The table below lists the change in volume per atom and distance to the site's neighbours of 13 point defects in crystals that contain lanthanum, all calculated with PET-OMat-S in UPET.

```
crystal	crystal structure	defect	change in volume (%)	mean distance to neighbours (Å)
LaAlO3	Imma	25% Zn	4.0	2.05
LaYO3	P3m1	Cd-doped, cell of 30 atoms	0.8	2.29
La3YO6	P3m1	16.7% F	0.7	2.45
LaCuSO	Cmme	25% Mg, +0.5% biaxial strain in the (110) plane	2.1	2.46
LaCeH4	R-3m	14.3% Sr	1.3	2.51
La2Pd3IrGe4	P4mm	12.5% Zn	-0.2	2.57
LaAsTe	Pnma	12.5% Se	0.5	2.72
La2O3	P-3m1	5.56% F, −1% biaxial strain in the (0001) plane	0.0	2.81
LaSe	rock salt	S-doped, cell of 32 atoms	-0.7	2.96
LaInPd2	P6_3/mmc	Lu-doped, cell of 32 atoms	-1.3	3.03
La2Al2I	P6_3/mmc	12.5% S	-1.6	3.19
La3Sn7	Cmmm	7.14% In	-0.1	3.36
La4Bi3	I-43d	8.33% Mg	0.1	3.47
```

The largest change in volume per atom in the table belongs to LaAlO3 with 25% Zn (4.0 %), the smallest to La2Al2I with 12.5% S (-1.6 %). There is a general tendency in the table for the change in volume per atom to be smaller when the distance to the site's neighbours is larger. La4Bi3 with 8.33% Mg and S-doped LaSe show that the rule can fail. The distance to the site's neighbours is larger for La4Bi3 with 8.33% Mg (3.47 Å) than for S-doped LaSe (2.96 Å), whereas the change in volume per atom is larger for La4Bi3 with 8.33% Mg (0.1 %) than for S-doped LaSe (-0.7 %). One more exception involves LaCuSO with 25% Mg and Cd-doped LaYO3. If we compare the two, the distance to the site's neighbours of LaCuSO with 25% Mg is larger, 2.46 Å against 2.29 Å. Its change in volume per atom, however, is larger: 2.1 % for LaCuSO with 25% Mg and 0.8 % for Cd-doped LaYO3. Taking the 5 crystals that contain oxygen as one group and the rest as another, the mean change in volume per atom comes to 1.5 % and -0.2 %.